## Ionisation energy, electron affinity and band gap of films that contain aluminium

For 10 films that contain aluminium, the ionisation energy, electron affinity and band gap given below were obtained from HSE06@PBE calculations performed with GPAW. Structural relaxation had been carried out beforehand using PBE.

| crystal | crystal structure | film | ionisation energy (eV) | electron affinity (eV) | band gap (eV) |
|---|---|---|---|---|---|
| YAlO3(11-20) | – | 11 Å, O at the surface | 7.7 | 2.1 | 5.6 |
| Al2AsP(11-20) | R3m | 4.0 Å | 6.3 | 3.4 | 2.9 |
| AlGa4As5(010) | Cm | 8.2 Å | 5.4 | 3.7 | 1.7 |
| Al2Ga4Sb4AsP(010) | – | 9 Å, P at the surface | 5.0 | 3.7 | 1.3 |
| AlGa2SbAs2(010) | Imm2 | 18.8 Å | 5.0 | 3.9 | 1.1 |
| AlGa2P3(010) | Imm2 | 11.7 Å | 6.0 | 4.1 | 1.9 |
| Al6As5P(010) | Cm | 18.1 Å | 5.8 | 4.1 | 1.7 |
| AlGaInN3(11-20) | P3m1 | 6.6 Å | 6.3 | 4.2 | 2.1 |
| Al2InP3(010) | – | 12 Å, P at the surface | 6.0 | 4.2 | 1.8 |
| Al4GaAsP4(010) | Cm | 5.9 Å | 6.0 | 4.8 | 1.2 |

Of all entries, YAlO3(11-20) shows the largest band gap, 5.6 eV, and AlGa2SbAs2(010) the smallest, 1.1 eV. The data suggest that the band gap is generally larger in crystals whose ionisation energy is higher. An exception is Al4GaAsP4(010): its ionisation energy (6.0 eV) is higher than that of AlGa4As5(010) (5.4 eV), yet its band gap (1.2 eV) is smaller than that of AlGa4As5(010) (1.7 eV). Those 6 crystals that contain gallium show a mean band gap of 1.6 eV, whereas the others show 3.0 eV.